The shear modulus and lattice parameter a of crystals with the rock-salt structure

Calculations with rev-vdW-DF2 in VASP give the shear modulus and lattice parameter a for each of the 12 crystals with the rock-salt structure in the table.

```
crystal  shear modulus (GPa)  a (Å)
CuTe                   23.62   5.47
PbTe                   25.19   6.52
CdSe                   29.43   5.70
SnS                    32.28   5.81
CdO                    48.28   4.74
GeS                    50.45   5.41
MgS                    55.65   5.20
InN                    98.81   4.68
CO                    118.39   3.97
MgO                   128.36   4.22
ScN                   163.88   4.49
BN                    318.99   3.50
```

No crystal in the table has a lattice parameter a above that of PbTe, which is 6.52 Å, and none has one below that of BN, which is 3.50 Å. Crystals with a higher shear modulus tend to have a smaller lattice parameter a, though not without exception. An exception can be seen in SnS and CuTe. With a shear modulus of 32.28 GPa against 23.62 GPa, SnS has the higher shear modulus, and still its lattice parameter a is larger: 5.81 Å against 5.47 Å for CuTe. The 3 crystals that contain nitrogen have a mean lattice parameter a of 4.22 Å. For the others, the mean is 5.23 Å.